Effective hole mass, mean nearest-neighbour distance and minimum direct gap for a set of crystals of four elements

For 17 crystals of four elements we tabulate the effective hole mass, mean nearest-neighbour distance and minimum direct gap. These are computed results, obtained with r2SCAN using VASP. The mean atomic mass is simply read off from the formula of each crystal, not obtained from the calculations.

```
crystal             hole mass (mₑ)  mean nearest-neighbour distance (Å)  minimum direct gap (eV)  mean atomic mass (u)
Na2MgSiO4 (C222_1)             3.2                               1.8372                    4.457                 20.30
CsLuTi2O6 (Amm2)               1.6                               2.0033                    3.393                 49.96
ScAl2InO6 (P-3m1)              1.6                               1.9229                    3.810                 30.97
ZrBN2Cl (I-4m2)                1.1                               1.7950                    3.200                 33.10
TiSn2Pb3O9 (Pm)                0.8                               2.0664                    2.634                 70.06
Cs2TiI3Br3 (R3m)               0.8                               2.9260                    1.242                103.79
LiZrAlPd (F-43m)               0.8                               2.7442                    1.267                 57.89
ScTaSn2O6 (Amm2)               0.6                               1.9935                    2.892                 55.93
SrAu2SiS4 (I222)               0.5                               2.3059                    2.092                 79.74
Mg2Zn2Te3S (Pmm2)              0.5                               2.5488                    1.694                 74.28
ZrSiPb2O6 (Amm2)               0.5                               1.9179                    2.787                 62.97
LiAuH2S2 (Pm)                  0.5                               1.7043                    1.067                 45.01
Mg2Cd6Se5S3 (Cm)               0.4                               2.5556                    1.479                 75.88
Mg6CdTe4Se3 (R3m)              0.4                               2.6728                    1.782                 71.83
Mg2ZnCdSe4 (Cm)                0.4                               2.5236                    1.997                 67.79
Al2B3As2P3 (Imm2)              0.3                               2.1124                    0.477                 32.92
Al4GaB3As8 (Cm)                0.2                               2.2228                    0.778                 50.59
```

There is a tendency, rather than a strict rule, for a higher mean atomic mass to accompany a larger mean nearest-neighbour distance. One case running against this is SrAu2SiS4, whose mean atomic mass (79.74 u) exceeds that of LiZrAlPd (57.89 u) while its mean nearest-neighbour distance (2.3059 Å) is smaller than that of LiZrAlPd (2.7442 Å). ZrSiPb2O6 also departs from the pattern when set against Al2B3As2P3: its mean atomic mass is higher (62.97 u against 32.92 u), yet its mean nearest-neighbour distance is smaller (1.9179 Å against 2.1124 Å). The mean nearest-neighbour distance ranges from 1.7043 Å for LiAuH2S2 up to 2.9260 Å for Cs2TiI3Br3.